# Computed density and volume per atom for crystals that contain silicon

Calculations with PBE, run in VASP 6.6.1, provide the density and volume per atom of the 7 crystals that contain silicon below. The mean atomic mass listed here derives from the formula and needs no calculation.

```
crystal,structure,mean atomic mass (u),density (g/cm³),volume per atom (Å³)
KSiH,P4/nmm,22.7,1.730,21.8
Si6Ge,Cmmm,34.4,3.477,16.4
AgRu3Si,Pm-3m,87.8,8.554,17.1
MoSi3,P-6m2,45.1,5.024,14.9
GaSi3,Cu3Au type,38.5,4.071,15.7
SiN,R3m,21.0,2.842,12.3
Si3B,P-62m,23.8,2.908,13.6
```

At 8.554 g/cm³, the density of AgRu3Si is the highest in the table. The lowest density belongs to KSiH, with 1.730 g/cm³. The table shows a tendency for the density to be higher when the mean atomic mass is higher.

KSiH runs against this trend. Its mean atomic mass is higher than that of SiN (22.7 u against 21.0 u), yet its density is lower (1.730 g/cm³ against 2.842 g/cm³). KSiH has the heavier atoms, yet SiN has the higher density. The reason is the larger volume per atom of KSiH, 21.8 Å³ compared with 12.3 Å³. PBE usually gives volumes slightly larger than measured, and so densities slightly too low.